## Calculated formation energy, Poisson's ratio and shear modulus of crystals of space group C2

For 12 crystals of space group C2, the formation energy, Poisson's ratio and shear modulus were calculated with MACE-MPA-0 using MACE. The results are given in the table below. Unlike the other columns, the mean atomic mass was derived from the chemical formula rather than from the calculations.

```
crystal         mean atomic mass (u)  formation energy (eV/atom)  Poisson's ratio  shear modulus (GPa)
CsRbTl2Bi4O8                   99.44                      −1.286             0.32                  5.8
ZnAu2SiSe2S2                   88.68                      −0.300             0.37                 12.9
ZnCu2SiSe2S2                   55.33                      −0.476             0.33                 26.6
Al2Ga2In2SbAs5                 76.62                      −0.295             0.30                 26.6
TiSi2GeO8                      25.39                      −2.712             0.01                 26.7
Al2GaIn3As4P2                  69.15                      −0.339             0.31                 28.3
Zr6NbGeO16                     40.37                      −3.216             0.42                 33.5
CoPd5C2                        76.88                       0.242             0.39                 33.7
MgCdSi4Sn2O12                  33.92                      −2.440             0.30                 42.8
Na4IrRuO6                      40.10                      −1.396             0.28                 45.0
MgZn3Si4O12                    26.24                      −2.540             0.23                 51.4
Mg2ZnCdO4                      36.30                      −2.019             0.30                 66.4
```

Crystals with a higher mean atomic mass generally had a higher Poisson's ratio, although the trend was not strict. An exception was CsRbTl2Bi4O8, whose mean atomic mass of 99.44 u exceeded the 40.37 u of Zr6NbGeO16, while its Poisson's ratio of 0.32 was lower than the 0.42 of Zr6NbGeO16.

An additional deviation was observed between Al2Ga2In2SbAs5 and ZnCu2SiSe2S2. Compared with ZnCu2SiSe2S2, Al2Ga2In2SbAs5 showed a higher mean atomic mass (76.62 u against 55.33 u), while its Poisson's ratio was lower (0.30 against 0.33). Of the crystals in the table, Zr6NbGeO16 had the highest Poisson's ratio (0.42) and TiSi2GeO8 the lowest Poisson's ratio (0.01).